## A comparison of crystals that contain gallium by elastic constant C12, elastic constant C11 and band gap

This table contains 12 crystals that contain gallium together with their elastic constant C12, elastic constant C11 and band gap. None of the values were taken from elsewhere, since I calculated all of them with PBE in CP2K.

```
crystal,structure,C12 (GPa),C11 (GPa),band gap (eV)
GaPO4,I-4,-4.26,58.2,4.5
Al2GaInN4,P-4m2,50.39,317.7,1.6
ScGaIn2O6,P-6m2,142.43,249.0,1.6
ZnGa2Se4,I-4,25.07,57.4,1.3
AlGaBi2,R3m,22.82,68.8,0.0
Al2GaP2N,P3m1,65.51,158.4,0.0
GaAgSi,half-Heusler,61.49,82.8,0.0
GaIn2Sb3,P3m1,24.47,69.9,0.0
AlGaSbAs,P3m1,33.37,94.5,0.0
GaRu,CsCl type,155.04,293.8,0.0
GaInAs2,P-4m2,23.65,97.0,0.0
Y2GaAg,P4/mmm,45.12,96.7,0.0
```

Crystals with a higher elastic constant C11 mostly have a higher elastic constant C12 as well, though this is a tendency and not a strict rule. An example that breaks the pattern is GaInAs2 compared with GaAgSi. Its elastic constant C11 (97.0 GPa) is higher than that of GaAgSi (82.8 GPa), and still its elastic constant C12 (23.65 GPa) is lower than the 61.49 GPa of GaAgSi.

Al2GaInN4 and ScGaIn2O6 also do not follow the pattern. With 317.7 GPa, Al2GaInN4 has the higher elastic constant C11 of the two (ScGaIn2O6 has 249.0 GPa), but its elastic constant C12 is lower: 50.39 GPa for Al2GaInN4 and 142.43 GPa for ScGaIn2O6. At the top of the range for elastic constant C12 is GaRu with 155.04 GPa, and at the bottom is GaPO4 with -4.26 GPa.

Compared with measured band gaps, those from PBE are usually too small.